Crystals of two elements: volume per atom and minimum direct gap

All volume per atom and minimum direct gap values in the following table come from AM05 calculations in VASP. The table covers 11 crystals of two elements.

```
crystal             volume per atom (Å³)  minimum direct gap (eV)
MgO (rock salt)                      9.4                    4.699
BeSe (zinc blende)                  17.0                    4.312
GeC (wurtzite)                      12.1                    2.822
SnO2 (P6_222)                       22.8                    2.043
GaN (wurtzite)                      11.3                    2.010
WO3 (P2_1/c)                        13.9                    1.315
ZnTe (wurtzite)                     28.3                    1.282
ZnTe (zinc blende)                  28.2                    1.260
ZrS2 (Pca2_1)                       19.5                    1.137
Ga2Te5 (I4/m)                       31.3                    0.922
IrSb3 (Im-3)                        24.9                    0.183
```

The volume per atom ranges from 9.4 Å³ for MgO up to 31.3 Å³ for Ga2Te5. As a rule, where the minimum direct gap is larger, the volume per atom is smaller.

Among the exceptions I count BeSe and GaN. Here the crystal with the larger minimum direct gap, BeSe (4.312 eV against 2.010 eV), has the larger volume per atom (17.0 Å³ against 11.3 Å³). Compare SnO2 and GaN: almost equal in minimum direct gap, at 2.043 eV and 2.010 eV, yet far apart in volume per atom, at 22.8 Å³ and 11.3 Å³.